Survey of maximum atomic spin moment and maximum gap near the Fermi level across point defects in crystals that contain oxygen

Calculations with HSE06 in the unnamed code provided the maximum atomic spin moment and maximum gap near the Fermi level of 6 point defects in crystals that contain oxygen, which are presented in the following table. Structural relaxation was carried out beforehand with a different method, r2SCAN.

| crystal | crystal structure | defect | max. spin moment of an atom (μB) | max. gap near the Fermi level (eV) |
|---|---|---|---|---|
| Ta2O5 | Cmmm | C-doped, cell of 28 atoms | 1.082 | 2.104 |
| HfO2 | P2_1/c | 25% Cd | 0.572 | 3.550 |
| LiNbO3 | R3c | Lu-doped, cell of 40 atoms | 0.791 | 2.354 |
| MgO2 | Pa-3 | Sc-doped, cell of 48 atoms | 0.146 | 4.658 |
| Ba3V2O8 | R-3m | Hf-doped, cell of 26 atoms | 0.432 | 3.606 |
| ThO2 | fluorite | H-doped, cell of 24 atoms | 0.040 | 5.335 |

Without exception, the crystal that stands first when ordered by maximum atomic spin moment stands last when ordered by maximum gap near the Fermi level, and so on throughout the table. H-doped ThO2 shows the largest maximum gap near the Fermi level in the set, 5.335 eV, while the smallest maximum gap near the Fermi level, 2.104 eV, is found for C-doped Ta2O5.